## Calculated formation energy, Debye temperature and elastic constant C33 of crystals that contain thorium

We ran PET-OMat-S calculations in UPET on 19 crystals that contain thorium and collected their formation energy, Debye temperature and elastic constant C33 in the table below.

| crystal | structure | formation energy (eV/atom) | elastic Debye temperature (K) | C33 (GPa) |
|---|---|---|---|---|
| ThInTe | P4/nmm | -0.806 | 196.45 | 83.67 |
| ThBi2 | P4/nmm | -0.497 | 154.77 | 84.45 |
| ThZn2 | P6/mmm | -0.284 | 234.52 | 84.55 |
| ThSb2 | P4/nmm | -0.773 | 193.11 | 92.30 |
| ThAg2 | P6/mmm | -0.178 | 196.00 | 100.16 |
| Th2Ag | I4/mcm | -0.076 | 139.34 | 106.61 |
| ThBiTe | P4/nmm | -0.896 | 174.87 | 113.87 |
| ThCo2 | P6/mmm | -0.231 | 215.34 | 117.78 |
| ThSbTe | P4/nmm | -1.049 | 209.71 | 118.22 |
| ThAl2Au2 | P4/nmm | -0.728 | 256.32 | 166.60 |
| ThIrPb | P-62m | -0.614 | 213.67 | 178.64 |
| ThFe2H2 | P6/mmm | -0.135 | 343.14 | 212.69 |
| ThFe2Si2 | I4/mmm | -0.707 | 435.16 | 214.21 |
| ThNi2Si2 | I4/mmm | -0.852 | 386.58 | 228.75 |
| ThRu2Ge2 | I4/mmm | -0.674 | 325.64 | 229.17 |
| ThAl8Fe4 | I4/mmm | -0.408 | 506.98 | 268.02 |
| ThNi5 | P6/mmm | -0.407 | 354.51 | 274.72 |
| ThRu3Si2 | P6/mmm | -0.731 | 418.98 | 329.39 |
| ThAl4C4 | I4/m | -0.239 | 579.21 | 360.66 |

The Debye temperature and the elastic constant C33 mostly rise together here, with a few crystals out of step. An exception to watch for is ThInTe. Its Debye temperature of 196.45 K is above the 139.34 K of Th2Ag, and still its elastic constant C33 (83.67 GPa) is lower than that of Th2Ag (106.61 GPa). No crystal in the table has a Debye temperature above that of ThAl4C4 (579.21 K) or below that of Th2Ag (139.34 K).